Calculated values (PBE, the unnamed code) of the mean nearest-neighbour distance, minimum optical phonon frequency and density for 18 crystals of space group P4/nmm follow. The mean atomic mass is not a calculated result. It follows from the formula.

| crystal | mean nearest-neighbour distance (Å) | mean atomic mass (u) | min. optical phonon at Γ (cm⁻¹) | density (g/cm³) |
|---|---|---|---|---|
| HfTaN2 | 2.2071 | 96.86 | 56 | 14.29 |
| HfTiN2 | 2.1186 | 63.59 | 113 | 9.75 |
| ScHfN2 | 2.2214 | 62.87 | 118 | 9.00 |
| ZrIrP2 | 2.5707 | 86.35 | 55 | 8.90 |
| LaPdBiSb | 3.0169 | 144.02 | 22 | 8.84 |
| LaAgBiSb | 3.0906 | 144.38 | 42 | 8.59 |
| NbCrN | 2.0692 | 52.97 | 136 | 7.83 |
| ZrPdP2 | 2.6063 | 64.90 | -89 | 6.70 |
| LuClO | 2.4670 | 75.47 | 53 | 6.37 |
| ZrCoP2 | 2.4401 | 53.03 | 96 | 6.11 |
| ZrCuSi2 | 2.5539 | 52.73 | 137 | 5.61 |
| ZrSO | 2.3833 | 46.43 | 161 | 5.55 |
| LaClO | 2.6643 | 63.45 | 100 | 5.29 |
| LaHS | 2.6530 | 57.33 | 93 | 5.23 |
| BaIF | 3.0089 | 94.41 | 57 | 5.16 |
| YTiSi | 2.7910 | 54.95 | 127 | 4.43 |
| NaLaSO | 2.5684 | 52.49 | 44 | 4.32 |
| KMgP | 2.9040 | 31.46 | 105 | 2.06 |

On the whole, as mean atomic mass rises, minimum optical phonon frequency falls, with some departures. HfTiN2 goes against this: its mean atomic mass is higher than that of NaLaSO (63.59 u against 52.49 u), yet its minimum optical phonon frequency is higher (113 cm⁻¹ against 44 cm⁻¹). Negative entries in the phonon table denote imaginary frequencies. An imaginary frequency shows that the structure is not stable in this form.